# The effective electron mass, elastic constant C12 and shear modulus of crystals of space group P4/mmm that contain bromine

This section treats 10 crystals of space group P4/mmm that contain bromine. The table gives their effective electron mass, elastic constant C12 and shear modulus, each computed with PBE in VASP 6.6.1.

```
crystal,electron mass (mₑ),C12 (GPa),shear modulus (GPa)
K2BrCl,0.42,4,7
Cs2IBr,0.31,4,6
CsPbBr2Cl,0.23,7,8
CsSnBr2Cl,0.14,7,9
SrLi4Te2Br2,0.31,8,6
K6IBrO2,0.33,9,13
RbKIBr,0.37,11,6
Na6IBrO2,0.29,17,21
SrLi4S2Br2,0.65,19,14
LiAgBrCl,0.28,25,11
```

Knowing the effective electron mass of a crystal in this table tells little about its elastic constant C12.